For 12 crystals of space group I4/m, the table gives the band gap, elastic constant C13 and Poisson's ratio as obtained from PBEsol calculations carried out with VASP 6.6.1.

```
crystal,band gap (eV),C13 (GPa),Poisson's ratio
Ni4Re,0.000,224.77,0.300
NbNi4,0.000,196.95,0.343
Pt4Mo,0.000,236.00,0.314
Ni4W,0.000,223.99,0.321
TaAg4,0.000,135.17,0.379
YSc4N5,0.000,99.22,0.197
Ni4Mo,0.000,211.93,0.323
Sc4GaN5,0.482,121.60,0.227
YIn4N5,0.576,114.22,0.258
B2Te5,0.582,10.23,0.151
Tl2TeS4,0.831,6.30,0.251
YAl4N5,2.338,129.48,0.228
```

If the crystals are compared in pairs, the one with the larger band gap mostly has the lower elastic constant C13. An exception is found in YAl4N5 and YSc4N5, where the crystal with the larger band gap, YAl4N5 (2.338 eV against 0.000 eV), has the higher elastic constant C13, 129.48 GPa against 99.22 GPa. The mean elastic constant C13 is 214.41 GPa for the 4 crystals that contain nickel and 106.53 GPa for all other crystals in the table. Although the band gap is almost equal for YIn4N5 (0.576 eV) and B2Te5 (0.582 eV), the elastic constant C13 differs markedly, 114.22 GPa against 10.23 GPa. Of the crystals listed, Pt4Mo has the highest elastic constant C13, 236.00 GPa, and Tl2TeS4 the lowest, 6.30 GPa.